**Results for crystals of space group I4/m: density, formation energy and volume per atom**

With PBEsol in GPAW, the density, formation energy and volume per atom were calculated for 8 crystals of space group I4/m, and the table collects the results.

| crystal | density (g/cm³) | formation energy (eV/atom) | volume per atom (Å³) |
|---|---|---|---|
| Rb2KScF6 | 3.4 | -3.31 | 18.0 |
| Ca2ScVO6 | 4.0 | -3.00 | 11.4 |
| CdSn4Se5 | 6.4 | -0.44 | 25.5 |
| Sr2HfTiO6 | 6.5 | -3.31 | 12.7 |
| Ba2CaWO6 | 6.7 | -2.87 | 14.7 |
| Sr2HfSnO6 | 7.1 | -2.88 | 13.4 |
| Tl2Te5 | 7.4 | -0.02 | 33.4 |
| Ni4Re | 12.6 | -0.08 | 11.1 |

CdSn4Se5 and Sr2HfTiO6 have nearly the same density, 6.4 g/cm³ and 6.5 g/cm³, but clearly different values of formation energy, -0.44 eV/atom and -3.31 eV/atom. Crystals with a higher density tend to have a higher formation energy as well.

An exception is Sr2HfSnO6: its density is higher than that of CdSn4Se5 (7.1 g/cm³ against 6.4 g/cm³), yet its formation energy is lower (-2.88 eV/atom against -0.44 eV/atom). Averaged over the 4 crystals that contain oxygen, the formation energy is -3.02 eV/atom, against -0.96 eV/atom for the rest. Whether every one of these crystals can be made is not settled by such calculations. Some exist only on paper.